**Crystals of two elements: Young's modulus, formation energy and bulk modulus**

So far, 10 crystals of two elements have been calculated with PET-MAD-S 1.6 in UPET 0.3.1, and their Young's modulus, formation energy and bulk modulus are listed in the table.

```json
[
  {"crystal": "NbP", "structure": "WC type", "Young's modulus (GPa)": 276.69, "formation energy (eV/atom)": -1.1148, "bulk modulus (GPa)": 169.05},
  {"crystal": "AlAs", "structure": "zinc blende", "Young's modulus (GPa)": 100.37, "formation energy (eV/atom)": -0.6149, "bulk modulus (GPa)": 68.14},
  {"crystal": "BaB6", "structure": "Pm-3m", "Young's modulus (GPa)": 268.43, "formation energy (eV/atom)": -0.5294, "bulk modulus (GPa)": 144.71},
  {"crystal": "Al6Ru", "structure": "R-3", "Young's modulus (GPa)": 199.58, "formation energy (eV/atom)": -0.3186, "bulk modulus (GPa)": 119.29},
  {"crystal": "TaW", "structure": "CsCl type", "Young's modulus (GPa)": 156.81, "formation energy (eV/atom)": -0.0819, "bulk modulus (GPa)": 186.53},
  {"crystal": "InAu5", "structure": "R32", "Young's modulus (GPa)": 52.84, "formation energy (eV/atom)": -0.0784, "bulk modulus (GPa)": 104.39},
  {"crystal": "Si3Ge7", "structure": "Cm", "Young's modulus (GPa)": 108.12, "formation energy (eV/atom)": 0.0029, "bulk modulus (GPa)": 70.96},
  {"crystal": "Si7Sn5", "structure": "Cm", "Young's modulus (GPa)": 88.94, "formation energy (eV/atom)": 0.1394, "bulk modulus (GPa)": 62.01},
  {"crystal": "Si3Sn", "structure": "P3m1", "Young's modulus (GPa)": 102.69, "formation energy (eV/atom)": 0.1542, "bulk modulus (GPa)": 71.62},
  {"crystal": "Si3Sb4", "structure": "I-43d", "Young's modulus (GPa)": 38.92, "formation energy (eV/atom)": 0.3573, "bulk modulus (GPa)": 37.26}
]
```

Among these crystals, Si3Sb4 has the highest formation energy (0.3573 eV/atom) and NbP the lowest (−1.1148 eV/atom). Where the formation energy is higher, the Young's modulus is usually lower. The trend does not hold for TaW and AlAs. Although TaW has the higher formation energy (−0.0819 eV/atom against −0.6149 eV/atom), its Young's modulus is higher: 156.81 GPa against 100.37 GPa.